For 9 crystals that contain zirconium we calculated the minimum direct gaps with G0W0@PBE, using VASP, and the results are collected in the table below. We took structures that had already been relaxed with PBEsol. Unlike the other columns, the mean atomic mass comes straight from the chemical formula and was not calculated.

```
crystal    structure  minimum direct gap (eV)  mean atomic mass (u)
Zr3HfO8        P-4m2                    5.713                    48
Ba2ZrPbO6     P4/mmm                    1.311                    67
ZrSO          P4/nmm                    1.526                    46
ZrHfTi2O8       Pmm2                    3.936                    41
ZrHfN2F2       P-4m2                    4.978                    56
ZrHf3O8           P1                    6.015                    63
ZrHf2SnO8       Pmm2                    3.955                    58
ZrHfSe2S2         C2                    3.173                    82
ZrHfPb2O6       P4mm                    3.294                    78
```

ZrHf3O8 stands out with the largest minimum direct gap, 6.015 eV, whereas the smallest value, 1.311 eV, is found for Ba2ZrPbO6. Within this table, the mean atomic mass and the minimum direct gap show no clear relation to each other.